### Results for single layers: mean nearest-neighbour distance and work function

Each row of the table is one of 11 single layers. The columns give the mean nearest-neighbour distance and work function. All entries were obtained with PBE in VASP.

```json
[
  {"crystal": "MnTe", "mean nearest-neighbour distance (Å)": 2.5639, "work function (eV)": 4.23},
  {"crystal": "Si", "mean nearest-neighbour distance (Å)": 2.2524, "work function (eV)": 4.59},
  {"crystal": "MnS", "mean nearest-neighbour distance (Å)": 2.2444, "work function (eV)": 4.84},
  {"crystal": "MnSe", "mean nearest-neighbour distance (Å)": 2.3813, "work function (eV)": 4.46},
  {"crystal": "ZrTaSnSe4S2", "mean nearest-neighbour distance (Å)": 2.5830, "work function (eV)": 5.45},
  {"crystal": "LiF2", "mean nearest-neighbour distance (Å)": 1.9841, "work function (eV)": 9.85},
  {"crystal": "VWS4", "mean nearest-neighbour distance (Å)": 2.3736, "work function (eV)": 5.85},
  {"crystal": "GeBTe", "mean nearest-neighbour distance (Å)": 2.1652, "work function (eV)": 3.59},
  {"crystal": "CoNiBr4", "mean nearest-neighbour distance (Å)": 2.5582, "work function (eV)": 5.94},
  {"crystal": "YCI", "mean nearest-neighbour distance (Å)": 2.2590, "work function (eV)": 4.43},
  {"crystal": "TaSn2Se5S", "mean nearest-neighbour distance (Å)": 2.5930, "work function (eV)": 5.63}
]
```

The largest work function in the table belongs to LiF2, with 9.85 eV. The smallest belongs to GeBTe, with 3.59 eV. Sorting the crystals by mean nearest-neighbour distance does not put them in any clear order of work function.